## Crystals of three elements: density and volume per atom

We begin with a table of 6 crystals of three elements and their density and volume per atom. The values come from calculations with r2SCAN, carried out in VASP. The column with the mean atomic mass is not calculated. Its values follow from the formula of each crystal.

| crystal | structure | density (g/cm³) | volume per atom (Å³) | mean atomic mass (u) |
|---|---|---|---|---|
| GaPt6Sb | P4/mmm | 17.90 | 15.790 | 170 |
| Hf5NbN6 | P-3m1 | 13.02 | 11.366 | 89 |
| CuAgS | Cmcm | 6.14 | 18.333 | 68 |
| BaSnS3 | P4mm | 4.19 | 27.890 | 70 |
| CaPbP2 | I-42d | 4.39 | 29.269 | 77 |
| TlSbSe2 | R-3m | 6.98 | 28.779 | 121 |

If we compare the density with the volume per atom, we see a general tendency for a higher density to come with a smaller volume per atom. We should not read too much into this tendency. For GaPt6Sb the density is 17.90 g/cm³ and for Hf5NbN6 it is 13.02 g/cm³, so GaPt6Sb has the higher density. Its volume per atom, however, is larger, at 15.790 Å³ against 11.366 Å³. Density is the mean atomic mass divided by the volume per atom. For GaPt6Sb the volume per atom is larger than for Hf5NbN6, but the mean atomic mass is also larger, 170 u against 89 u, and this is why GaPt6Sb ends up denser. The volume per atom of CaPbP2, 29.269 Å³, is the largest in the table, while that of Hf5NbN6, 11.366 Å³, is the smallest.